# Table of work function and density of states near the Fermi level for films with (100) faces

The table lists work function and density of states near the Fermi level for 13 films with (100) faces, calculated with r2SCAN in the unnamed code. Relaxation of the structures was done earlier with PBE.

```
crystal         crystal structure                   film  work function (eV)  DOS within 0.2 eV of the Fermi level (states/eV per atom)
SrCa5(100)                   C2/m                 13.0 Å                 3.0                                                      1.391
Fe2CoNi(100)                 Imm2                  3.7 Å                 4.1                                                      0.670
ZrHf3N4(100)                 Imm2                  4.8 Å                 3.9                                                      0.618
LaZnNiSi(100)                Cmmm                 10.4 Å                 3.6                                                      0.580
La2ScWTe2(100)                  –  9 Å, W at the surface                 2.6                                                      0.574
FeCo(100)                    Cmmm                  7.1 Å                 3.8                                                      0.572
WMoN2(100)                   Imm2                  7.2 Å                 4.5                                                      0.565
NiGe(100)                    Pnma                  8.1 Å                 4.8                                                      0.556
WAs2(100)                    C2/m                 12.0 Å                 4.8                                                      0.542
Co2NiSi6(100)              I4/mmm                  5.7 Å                 5.0                                                      0.497
In4CuAg(100)                 I422                 13.7 Å                 4.1                                                      0.423
Al6Co(100)                   C2/m                 12.9 Å                 4.2                                                      0.347
VO2(100)                        –  9 Å, O at the surface                 6.0                                                      0.334
```

Of all entries, VO2(100) has the largest work function, at 6.0 eV, and La2ScWTe2(100) the smallest, at 2.6 eV. Crystals whose density of states near the Fermi level is higher tend to have a smaller work function. This does not hold for Fe2CoNi(100) and La2ScWTe2(100). Although Fe2CoNi(100) has the higher density of states near the Fermi level (0.670 states/eV per atom against 0.574 states/eV per atom), its work function of 4.1 eV is larger than the 2.6 eV of La2ScWTe2(100).